# Table of effective electron mass, mean nearest-neighbour distance and density for crystals of space group Cm

I calculated the effective electron mass, mean nearest-neighbour distance and density of 13 crystals of space group Cm with PBE, using VASP 6.6.1, and collect the results in the table below. The mean atomic mass is given for reference and comes from the chemical formula, not from any calculation.

```
crystal	electron mass (mₑ)	mean nearest-neighbour distance (Å)	density (g/cm³)	mean atomic mass (u)
YScIn2N4	0.14	2.3072	6.6	52.4
MgGe2PbN4	0.58	1.9443	6.3	54.1
YGaIn2N4	0.09	2.0852	5.9	55.5
MgCd2HgTe4	0.06	2.8430	5.5	120.0
AlGaInN3	0.15	1.9700	5.5	42.3
ZnCdHgS3	0.08	2.4337	5.4	79.1
MgZn4CdO6	0.16	2.0136	5.2	41.2
ZrHfSi8C10	0.36	1.9182	4.4	30.7
Cs4TeSe5	0.55	2.9614	4.3	105.4
Ti3N2O3	0.88	1.9447	3.9	27.5
ZnBe5O6	0.58	1.6724	3.7	17.2
Al2Ga2P3N	0.20	2.1282	3.5	37.5
MgSiO3	0.43	1.7510	3.1	20.1
```

The calculated mean nearest-neighbour distance is smallest for ZnBe5O6, with 1.6724 Å, and largest for Cs4TeSe5, with 2.9614 Å. I observe a general tendency for the mean nearest-neighbour distance to be larger in crystals whose mean atomic mass is higher, with some exceptions. An exception is MgGe2PbN4: its mean atomic mass of 54.1 u is higher than that of Al2Ga2P3N (37.5 u), but its mean nearest-neighbour distance is smaller, 1.9443 Å compared with 2.1282 Å.

As is typical for PBE, the calculated volumes are likely to be slightly too large and the densities slightly too small.